For 12 crystals that contain oxygen, the table gives the band gap and effective electron mass. These are calculated values, obtained with TASK in GPAW 26.7.0. The geometries used here come from an earlier relaxation with PBEsol, not with the method that produced the tabulated values. Keep in mind that the mean atomic mass is simply worked out from the formula and is not an output of the calculations.

```
crystal                    band gap (eV)  electron mass (mₑ)  mean atomic mass (u)
PbZrO3 (cubic perovskite)            3.8               0.318                    69
Ba2ZrPbO6 (Fm-3m)                    3.1               0.363                    67
ZrHfSn2O6 (R3m)                      4.1               0.439                    60
BaZrO3 (cubic perovskite)            4.4               0.521                    55
Sr2ZrHfO6 (P4/mmm)                   4.8               0.546                    54
HfZn2SnO6 (R3)                       4.4               0.357                    52
Hf2SiGeO8 (I-4)                      6.0               1.448                    49
ZrO2 (P2_1/c)                        4.9               1.482                    41
HfSi2SnO8 (Pmmm)                     3.5               0.467                    40
ScAlGaInO6 (Cm)                      4.8               0.417                    35
GeO2 (P3_221)                        5.3               0.485                    35
CdCO3 (R-3c)                         4.8               0.676                    34
```

By and large, the band gap and the effective electron mass rise together here: where the band gap is larger, the effective electron mass is usually larger too. Compare HfZn2SnO6 with HfSi2SnO8. The band gap is 4.4 eV for HfZn2SnO6 and 3.5 eV for HfSi2SnO8, so HfZn2SnO6 has the larger band gap. Even so, its effective electron mass is smaller: 0.357 mₑ against 0.467 mₑ.

Keep in mind that such calculations say nothing about whether each of these crystals can actually be made. Some are known only from calculations.